Calculated values of densities of states near the Fermi level for 18 crystals that contain silicon follow. Method: LDA. Program: PySCF. All calculations use structures relaxed earlier with PBE. The mean atomic mass is taken from the formula, not from any calculation.

| crystal | structure | mean atomic mass (u) | DOS within 0.2 eV of the Fermi level (states/eV per atom) |
|---|---|---|---|
| Hf4PtSi3 | Pm | 124.16 | 0.59 |
| Ta2SiGe | Pmmm | 115.65 | 0.40 |
| PtSi | Pnma | 111.58 | 0.24 |
| PdPtSi2 | Pmn2_1 | 89.42 | 0.24 |
| WSi2 | I4/mmm | 80.00 | 0.11 |
| HfTa2Si6 | C222 | 78.77 | 0.20 |
| SiSn | R-3m | 73.40 | 0.21 |
| SiSn | P3m1 | 73.40 | 0.17 |
| InSi | wurtzite | 71.45 | 0.51 |
| InSi | zinc blende | 71.45 | 0.70 |
| InSi | I-4m2 | 71.45 | 0.51 |
| NbW2Si6 | C2/m | 69.90 | 0.26 |
| TiTa2Si6 | C222 | 64.25 | 0.23 |
| SnGeSiC | P3m1 | 57.86 | 0.06 |
| FeSi | NiAs type | 41.97 | 0.73 |
| SiC | P3m1 | 20.05 | 0.27 |
| SiC | NiAs type | 20.05 | 0.13 |
| SiC | WC type | 20.05 | 0.29 |

Across these crystals, density of states near the Fermi level and mean atomic mass vary without a clear connection. Mean density of states near the Fermi level: 0.57 states/eV per atom for the 3 crystals that contain indium, 0.28 states/eV per atom for the rest.